# Crystals of space group P4/mmm that contain ruthenium and their density of states near the Fermi level and Fermi velocity

Using VASP at the r2SCAN+rVV10 level, we obtain the density of states near the Fermi level and Fermi velocity for 7 crystals of space group P4/mmm that contain ruthenium. The table below summarizes them. We take the crystal structures from relaxations carried out beforehand with PBEsol. The mean atomic mass does not come from the calculations. It follows directly from the formula.

| crystal | DOS within 0.2 eV of the Fermi level (states/eV per atom) | mean Fermi velocity (×10⁵ m/s) | mean atomic mass (u) |
|---|---|---|---|
| Al2NiRu | 0.2 | 6.7 | 53.43 |
| Al2RhRu | 0.3 | 6.7 | 64.49 |
| Al2CoRu | 0.4 | 5.3 | 53.49 |
| Be2PtRu | 0.6 | 5.2 | 78.54 |
| NiRu | 1.2 | 4.3 | 79.88 |
| TiRuCN | 0.7 | 3.5 | 43.74 |
| NiPtRu2 | 1.6 | 3.2 | 113.98 |

Crystals with a higher density of states near the Fermi level mostly have a lower Fermi velocity. NiRu and TiRuCN depart from the trend. With a density of states near the Fermi level of 1.2 states/eV per atom, NiRu exceeds TiRuCN (0.7 states/eV per atom), yet the Fermi velocity of NiRu, 4.3 ×10⁵ m/s, is higher than that of TiRuCN, 3.5 ×10⁵ m/s. Averaged over the 3 crystals that contain aluminium, the Fermi velocity is 6.2 ×10⁵ m/s. For the rest of the table it is 4.0 ×10⁵ m/s.